**Calculated mean nearest-neighbour distance and Debye temperature for crystals of space group Pm-3m**

The mean nearest-neighbour distance and Debye temperature of 10 crystals of space group Pm-3m were computed in UPET 0.3.1 at the PET-OMat-S level and are listed here.

```
crystal  mean nearest-neighbour distance (Å)  elastic Debye temperature (K)
Pb4Te3S                               3.2260                         168.22
Nb15In                                2.8506                         192.07
NbCo2Ag                               2.5738                         319.55
Ca3GeP                                2.9194                         321.47
ScHfCo2                               2.6983                         341.75
TiTa3P4                               2.5212                         374.30
Hf3VN4                                2.2357                         515.96
Zr3HfN4                               2.2901                         559.18
Nb4CN3                                2.2343                         563.24
Zr4CN3                                2.3119                         657.35
```

Where the mean nearest-neighbour distance is larger, the Debye temperature is usually lower. Compare Zr4CN3 with Hf3VN4: the mean nearest-neighbour distance is 2.3119 Å against 2.2357 Å, while the Debye temperature is 657.35 K against 515.96 K, so Zr4CN3 has the higher Debye temperature despite the larger mean nearest-neighbour distance. Of all entries, Pb4Te3S reaches the largest mean nearest-neighbour distance (3.2260 Å) and Nb4CN3 the smallest (2.2343 Å).